## Films that contain lithium: electron affinity and band gap

Calculated values, LDA in Quantum ESPRESSO: electron affinity and band gap for 6 films that contain lithium, one row per crystal. Geometries: relaxed earlier with PBE, then kept fixed for these calculations.

| crystal | crystal structure | film | electron affinity (eV) | band gap (eV) |
|---|---|---|---|---|
| LiBC5(010) | – | 12 Å, C at the surface | 5.245 | 0.212 |
| LiBeAs(100) | P4/nmm | 9.4 Å | 3.403 | 1.040 |
| Li4SeS(11-20) | R-3m | 6.2 Å | 2.645 | 2.815 |
| LiNbO3(11-20) | R3c | 10.4 Å | 3.899 | 3.094 |
| Li2CO3(001) | C2/c | 5.8 Å | 1.259 | 5.027 |
| LiCl(10-10) | wurtzite | 6.8 Å | 2.150 | 5.611 |

The band gap and the electron affinity tend to move in opposite directions in this table, although a few rows break the pattern. One exception is LiNbO3(11-20): its band gap is larger than that of LiBeAs(100) (3.094 eV against 1.040 eV), yet its electron affinity is larger (3.899 eV against 3.403 eV).